We start with a table of 9 point defects in crystals that contain arsenic. Its columns show the change in volume per atom and distance to the site's neighbours, each calculated with GPAW at the PBE level.

| crystal | crystal structure | defect | change in volume (%) | mean distance to neighbours (Å) |
|---|---|---|---|---|
| GaAs | wurtzite | 5.56% C | −3.46 | 2.0768 |
| AlGaInAs3 | P3m1 | 11.1% Zn | −0.38 | 2.4988 |
| Ga6BiAs5 | Cm | Si-doped, cell of 36 atoms | 0.16 | 2.4411 |
| RuAs2 | Pnnm | Rh-doped, cell of 24 atoms | 0.39 | 2.5027 |
| CaGa2As2 | R-3m | Cd-doped, cell of 35 atoms | 0.83 | 2.6578 |
| GaIn2As3 | I-4m2 | 10% Sn | 1.00 | 2.6782 |
| Al2Ga3In3As8 | P3m1 | Pb-doped, cell of 48 atoms | 1.63 | 2.7902 |
| AlGa5As6 | Cm | 6.67% Sn | 2.32 | 2.6558 |
| GaIn5As6 | Pm | 16.7% Se | 3.04 | 2.7696 |

The distance to the site's neighbours ranges from 2.0768 Å for GaAs with 5.56% C up to 2.7902 Å for Pb-doped Al2Ga3In3As8. Broadly speaking, where the change in volume per atom is larger, the distance to the site's neighbours is larger as well.

Compared with GaIn2As3 with 10% Sn, AlGa5As6 with 6.67% Sn has the larger change in volume per atom (2.32 % against 1.00 %), yet its distance to the site's neighbours of 2.6558 Å is smaller than the 2.6782 Å of GaIn2As3 with 10% Sn. The mean distance to the site's neighbours is 2.6842 Å for the 4 crystals that contain indium, and 2.4668 Å for those that do not.